Table of basal-plane product of resistivity and mean free path, c-axis Drude plasma energy, density of states near the Fermi level and formation energy for crystals of three elements

For each of 9 crystals of three elements, the basal-plane product of resistivity and mean free path, c-axis Drude plasma energy, density of states near the Fermi level and formation energy were calculated with r2SCAN in the unnamed code and entered in the table below.

```
crystal   structure  basal-plane product of resistivity and mean free path (×10⁻¹⁶ Ω m²)  c-axis Drude plasma energy (eV)  DOS within 0.2 eV of the Fermi level (states/eV per atom)  formation energy (eV/atom)
AlCuPt2      P4/mmm                                                                23.77                            5.249                                                        0.2                      −0.748
AlGaIr2      P4/mmm                                                                19.49                            4.336                                                        0.3                      −0.726
TaNbN          P3m1                                                                11.50                            6.855                                                        0.4                      −0.923
SrGa2Au3     P6/mmm                                                                16.34                            7.660                                                        0.4                      −0.492
Ti2AlN          R3m                                                                12.70                            2.904                                                        0.4                      −1.274
Al3Co2Ag     P4/mmm                                                                15.48                            4.982                                                        0.5                      −0.359
NbAl2Ir      P4/mmm                                                                 9.34                            3.807                                                        0.5                      −0.578
PtRhMo2        P4mm                                                                 7.44                            4.309                                                        0.6                      −0.165
TiNb2Al      P4/mmm                                                                 9.17                            4.474                                                        1.0                      −0.136
```

The density of states near the Fermi level and the formation energy broadly go together: crystals whose density of states near the Fermi level is higher mostly have a higher formation energy. TaNbN and AlGaIr2 do not fit the pattern. With 0.4 states/eV per atom, TaNbN has a higher density of states near the Fermi level than AlGaIr2 with 0.3 states/eV per atom, yet the formation energy of TaNbN (−0.923 eV/atom) is lower than that of AlGaIr2 (−0.726 eV/atom). TiNb2Al shows the highest formation energy in the table (−0.136 eV/atom), Ti2AlN the lowest (−1.274 eV/atom).